Here we gather the calculated ionisation energy and band gap of 7 films that contain oxygen. Every value was obtained with vdW-DF using SIESTA. It should be kept in mind that the geometries come from a prior relaxation with r2SCAN.

| crystal | crystal structure | film | ionisation energy (eV) | band gap (eV) |
|---|---|---|---|---|
| NbVO4(100) | P-42_1m | 7.0 Å | 5.19 | 0.2 |
| Cu2O(311) | Pn-3m | 3.8 Å | 4.98 | 0.7 |
| GeSnO4(010) | Cmmm | 13.3 Å | 7.48 | 1.0 |
| Ta2O5(010) | Cmmm | 6.5 Å | 5.56 | 1.9 |
| ScInO3(11-20) | R3c | 10.8 Å | 6.58 | 2.1 |
| GeO2(001) | P4_12_12 | 7.2 Å | 8.00 | 2.4 |
| YAsO4(001) | I4_1/a | 5.6 Å | 7.24 | 3.9 |

Of all the crystals in the table, YAsO4(001) has the largest band gap, at 3.9 eV, whereas NbVO4(100) has the smallest band gap, at 0.2 eV. If we order the crystals by band gap, we see that those with a larger band gap mostly also have a higher ionisation energy, though not in every case. A counterexample is provided by ScInO3(11-20), whose band gap of 2.1 eV is larger than the 1.0 eV of GeSnO4(010), while its ionisation energy (6.58 eV) is nevertheless lower than the 7.48 eV of GeSnO4(010).